The table below gives the distance to the site's neighbours, substitution energy and density of states near the Fermi level for 16 point defects in crystals that contain niobium, all of them calculated with r2SCAN in the unnamed code.

```
crystal     crystal structure                                                             defect  mean distance to neighbours (Å)  substitution energy (eV)  DOS within 0.4 eV of the Fermi level (states/eV per atom)
Nb4N5                    I4/m                                          O-doped, cell of 36 atoms                           2.2690                     -1.94                                                      0.240
Li4TiNb3                 R-3m  Cu-doped, −1% biaxial strain in the (111) plane, cell of 32 atoms                           2.6975                     -1.13                                                      0.605
TiTaNb2N4                P3m1                                         Zr-doped, cell of 32 atoms                           2.2426                     -0.91                                                      0.306
Hf2Ta2NbC5                R3m                                         Zr-doped, cell of 30 atoms                           2.2995                     -0.70                                                      0.251
Hf3Nb2C5                 R-3m                                          S-doped, cell of 30 atoms                           2.5120                     -0.29                                                      0.256
NbSiC2                   P3m1                                         Sc-doped, cell of 32 atoms                           2.1431                     -0.11                                                      0.297
TaNb2Co3               P4/mmm                                          V-doped, cell of 24 atoms                           2.6246                      0.05                                                      0.491
TiNbSi4                  F222                                         Zr-doped, cell of 36 atoms                           2.8919                      0.18                                                      0.255
NbMo3C2N2                P3m1                                          P-doped, cell of 32 atoms                           2.3372                      0.31                                                      0.294
Hf2Ta3NbC6                 Pm                                          B-doped, cell of 24 atoms                           2.2908                      0.57                                                      0.260
NbMo2CN2                 P3m1                                          P-doped, cell of 24 atoms                           2.3299                      1.19                                                      0.335
Nb3Ir                   Pm-3n                                         Pd-doped, cell of 32 atoms                           2.9046                      1.29                                                      0.708
TiNb2N3                  Cmcm                                          V-doped, cell of 24 atoms                           2.1496                      1.31                                                      0.348
Zr2NbC2N                P-3m1                                         Mo-doped, cell of 24 atoms                           2.2723                      1.41                                                      0.238
Nb4O5                P4_2/nmc                                         Se-doped, cell of 36 atoms                           2.4361                      5.69                                                      0.307
Ta2NbN3                 P-62c                                         Sb-doped, cell of 36 atoms                           2.3353                      7.09                                                      0.142
```

The substitution energies and distances to the site's neighbours in the table do not vary together in any evident manner. I find a clear difference in substitution energy between P-doped NbMo3C2N2 and Sb-doped Ta2NbN3, 0.31 eV against 7.09 eV, even though their distances to the site's neighbours are close at 2.3372 Å and 2.3353 Å. Of the crystals in the table, Sb-doped Ta2NbN3 has the highest substitution energy, 7.09 eV, and O-doped Nb4N5 has the lowest, -1.94 eV.

Defect energies are for neutral defects, with atoms taken from or returned to the pure elements.